### Crystals of space group C2/m and their calculated mean nearest-neighbour distance and density

For 9 crystals of space group C2/m, the table gives the mean nearest-neighbour distance and density as obtained from PBE calculations carried out with GPAW. The mean atomic mass is simply obtained from the formula, whereas the other values come from the calculations.

```
crystal      mean nearest-neighbour distance (Å)  density (g/cm³)  mean atomic mass (u)
Ti3SiO8                                    1.870            4.136                 24.97
Hf3SiO8                                    1.935            8.254                 57.63
Mg2Ti3O8                                   1.967            3.671                 24.63
LaZrFe4Si4                                 2.405            6.256                 56.59
NbAsP                                      2.565            6.356                 66.27
VWSi4                                      2.582            7.209                 57.85
NiPdTe4                                    2.622            7.744                112.59
CaGa4                                      2.703            5.051                 63.79
Cu3Au4PdSn4                                2.734           11.366                129.98
```

Crystals with a higher mean atomic mass tend to have a larger mean nearest-neighbour distance as well, although the trend is not without exceptions. The trend does not hold for Ti3SiO8 and Mg2Ti3O8. With 24.97 u, Ti3SiO8 has the higher mean atomic mass (against 24.63 u for Mg2Ti3O8), but its mean nearest-neighbour distance is smaller: 1.870 Å against 1.967 Å. With 57.63 u and 57.85 u, Hf3SiO8 and VWSi4 are close in mean atomic mass, yet their mean nearest-neighbour distance is 1.935 Å and 2.582 Å respectively. With PBE, calculated volumes usually come out slightly too large, and the densities correspondingly slightly too low.